For 10 crystals that contain copper, the minimum optical phonon frequency, lattice thermal conductivity at 300 K and density were calculated with PET-OMat-S in UPET 0.3.1. The results are listed in the table below. The mean atomic mass is not a calculated result. It follows directly from the chemical formula.

```
crystal	mean atomic mass (u)	min. optical phonon at Γ (cm⁻¹)	lattice thermal conductivity at 300 K (W/(m K))	density (g/cm³)
InCuTe2 (I-42d)	108	46.50	6.0	5.774
ZnCu2PbSe4 (I-4)	89	56.96	3.6	6.036
GaCuHg2S4 (I-4)	83	39.36	1.3	6.068
Cu2ZnSnSe4 (I-4)	78	57.14	5.4	5.451
GaCuSe2 (I-42d)	73	59.53	6.0	5.345
AlCuSe2 (I-42d)	62	56.81	3.8	4.654
Cu2ZnSnS4 (I-42m)	55	73.21	8.4	4.487
InCuO2 (R-3m)	53	125.90	19.2	6.132
CuScO2 (P6_3/mmc)	35	51.58	20.6	4.466
AlCuO2 (R-3m)	31	146.20	47.2	4.988
```

- Crystals with a higher mean atomic mass tend to have a lower lattice thermal conductivity at 300 K.
- InCuTe2 and AlCuSe2 run against this tendency. Although the mean atomic mass of InCuTe2 is higher, 108 u as against 62 u, its lattice thermal conductivity at 300 K (6.0 W/(m K)) is higher than that of AlCuSe2 (3.8 W/(m K)).
- The 3 crystals that contain oxygen have a mean lattice thermal conductivity at 300 K of 29.0 W/(m K). For the others the mean is 4.9 W/(m K).